Table of minimum direct gap and density for crystals that contain silver

We calculated the minimum direct gap and density of 8 crystals that contain silver with PBEsol in the unnamed plane-wave code, and the table summarizes the results.

```
crystal	structure	minimum direct gap (eV)	density (g/cm³)
Sc2Ag2TeSe3	Fmm2	1.25	5.0
LuNb4AgO12	P-1	2.39	4.5
Cu2Ag2TeO6	C2/m	0.68	6.2
KAg2Cl3	Immm	1.51	4.3
CsAg3S2	C2/m	0.39	6.2
AgAuO	Cmme	0.55	10.4
Ag2O3	Fdd2	0.66	7.1
LiAgCl2	R-3m	2.89	4.2
```

- Crystals with a higher density mostly have a smaller minimum direct gap, though this is a tendency and not a strict rule.
- Ag2O3 and CsAg3S2 go against this trend. Ag2O3 has the higher density of the two (7.1 g/cm³ against 6.2 g/cm³), yet its minimum direct gap (0.66 eV) is larger than that of CsAg3S2 (0.39 eV).
- The minimum direct gap ranges from 0.39 eV for CsAg3S2 to 2.89 eV for LiAgCl2.

Calculations of this kind do not tell us whether all of these crystals can actually be made, and some of them exist only on paper.